# Crystals of two elements: density of states near the Fermi level and density

Here we collect 16 crystals of two elements. For each, the density of states near the Fermi level and density were calculated with PBE+U, using VASP 6.6.1.

| crystal | DOS within 0.2 eV of the Fermi level (states/eV per atom) | density (g/cm³) |
|---|---|---|
| HfB2 (P6/mmm) | 0.100 | 11.1 |
| CoO (rock salt) | 1.998 | 6.5 |
| VO2 (P4_2/mnm) | 0.638 | 4.5 |
| CuO (P4_2/mmc) | 0.497 | 6.0 |
| FeO (rock salt) | 0.645 | 6.0 |
| CuS (P4_2/mmc) | 0.371 | 4.3 |
| LaS (rock salt) | 0.579 | 5.6 |
| LuS (rock salt) | 0.424 | 8.8 |
| GdS (rock salt) | 0.441 | 7.1 |
| WO2 (P4_2/mnm) | 0.266 | 10.6 |
| CuSe (P4_2/mmc) | 0.359 | 5.4 |
| YAl2 (cubic Laves) | 0.591 | 3.9 |
| ZrS (rock salt) | 0.714 | 5.7 |
| MgB2 (P6/mmm) | 0.235 | 2.6 |
| NbO2 (P4_2/mnm) | 0.542 | 5.6 |
| HoBi (rock salt) | 1.525 | 9.5 |

HfB2 has the highest density of the table, 11.1 g/cm³. At the other end is MgB2, with 2.6 g/cm³. The density of states near the Fermi level does not follow the density in any clear way across this table. Consider CuO 6.0 g/cm³, CuS 4.3 g/cm³, CuSe 5.4 g/cm³. A single element is replaced by the one below it in the same group, yet the density does not change in one direction throughout.